Using LDA within GPAW, we calculated the density and mean nearest-neighbour distance of 11 crystals of space group F-43m. The results are collected in the table.

```
crystal     density (g/cm³)  mean nearest-neighbour distance (Å)
BeMoO4                  2.5                                1.625
BaZnFeH6                5.0                                1.782
KBaZrNbO6               5.7                                2.160
BaSrZnMoO6              6.5                                2.089
SrHfTiPbO6              8.2                                2.120
Li2GaIr                 9.0                                2.544
LiInAuSn                9.4                                2.926
ScAlCdPt                9.4                                2.790
AlAgRhRu               10.1                                2.625
TaMnAlCo               10.8                                2.525
InAgAuPd               13.2                                2.779
```

With some exceptions, the crystals with a higher density also show a larger mean nearest-neighbour distance. This tendency is not without exceptions. Although TaMnAlCo has the higher density (10.8 g/cm³ against 9.4 g/cm³ for LiInAuSn), its mean nearest-neighbour distance of 2.525 Å is smaller than that of LiInAuSn, 2.926 Å.